### Crystals of space group Pm: volume per atom, density and Debye temperature

None of the numbers in this table were measured. They are the volume per atom, density and Debye temperature of 10 crystals of space group Pm, computed with PET-OMat-S in UPET 0.3.1.

```
crystal	volume per atom (Å³)	density (g/cm³)	elastic Debye temperature (K)
NiPt3Si3Ge	14.935	11.1	312.5
Co3W3Si2GeSn	14.790	11.0	296.6
VPd3Pt2Si3	14.653	10.6	287.9
Ni3Cu3Sn2	13.543	9.3	308.1
W3MoSi7Ge	13.861	9.2	558.6
NiPd3SiGe3	15.518	8.3	310.9
Nb3Ni3Si2GeSn	15.864	7.4	357.8
Nb3VB4	11.029	7.0	772.6
V2Pd2Si3Ge	14.920	6.6	436.7
HfTi7Si7Ge	15.400	5.3	544.8
```

Of all the crystals in the table, Nb3VB4 has the highest Debye temperature, at 772.6 K, and VPd3Pt2Si3 has the lowest, at 287.9 K. On the whole, the Debye temperature and the density move in opposite directions: where the Debye temperature is higher, the density is usually lower.

One exception is NiPt3Si3Ge. Its Debye temperature of 312.5 K is higher than the 287.9 K of VPd3Pt2Si3, but its density, at 11.1 g/cm³, is higher than that of VPd3Pt2Si3, at 10.6 g/cm³. The 4 crystals that contain nickel have a mean Debye temperature of 322.3 K, while the rest average 482.9 K.